Here you find calculated band gaps for 13 crystals that contain phosphorus. The method is PBEsol, and the program is VASP. Structure relaxation was a separate step. It used another method, r2SCAN. Note the difference: the mean atomic mass is not computed. It is fixed by the formula.

```
crystal,structure,band gap (eV),mean atomic mass (u)
K2PbPCl,Cmmm,0.000,70
In3AsPN,P3m1,0.000,77
Au2SiP2,Cmcm,0.000,97
Cd2Sn2AsP3,Cm,0.000,79
B3AsPN,P3m1,0.000,25
Al3AsPN,P3m1,0.000,33
Al2In4SbAs3P2,P1,0.267,77
AlBPN,P3m1,1.182,21
Ga5InP6,Cm,1.212,54
P3N5,Imm2,2.598,20
InP3O9,Cc,4.681,27
AlPO4,P3_121,5.783,20
AlPO4,I-4,5.840,20
```

Split the table into two groups. The 3 crystals that contain oxygen have a mean band gap of 5.435 eV. The rest have a mean of 0.526 eV. Compare the mean atomic mass and band gap columns. Mostly, where the mean atomic mass is higher, the band gap is smaller. Not all crystals follow it. Al2In4SbAs3P2 has a higher mean atomic mass than B3AsPN, 77 u versus 25 u. Its band gap, however, is larger: 0.267 eV versus 0.000 eV.